Results for crystals of two elements: formation energy and net spin moment per atom

Calculated formation energy and net spin moment per atom (method r2SCAN, code VASP) are tabulated for 18 crystals of two elements.

```
crystal	formation energy (eV/atom)	net moment per atom (μB)
Co3C (Pnma)	0.175	1.0
MnFe3 (Cu3Au type)	0.123	3.0
MoP2 (Pa-3)	0.095	0.8
CoRu7 (P-6m2)	0.051	0.2
Fe7Ru (Im-3m)	0.019	2.5
MnCu3 (Cu3Au type)	0.013	1.1
FeNi (R-3m)	0.002	1.7
TaFe3 (Fm-3m)	-0.013	1.4
FePd (R-3m)	-0.033	1.7
Co7Pt (Fm-3m)	-0.037	1.7
Ti2Cu3 (I4/mmm)	-0.094	0.3
LuCo5 (P6/mmm)	-0.125	1.3
MnNi3 (I4/mmm)	-0.183	1.4
MnNi3 (Cu3Au type)	-0.212	1.4
HfFe2 (cubic Laves)	-0.262	1.2
EuSe (rock salt)	-2.355	3.5
VO2 (I4/mmm)	-2.553	0.3
VO2 (Pbca)	-2.660	0.3
```

In this set, knowing the net spin moment per atom gives no useful indication of the formation energy. Splitting the table into the 6 crystals that contain iron and the rest gives mean net spin moments per atom of 1.9 μB and 1.1 μB. The net spin moment per atom ranges from 0.2 μB for CoRu7 to 3.5 μB for EuSe.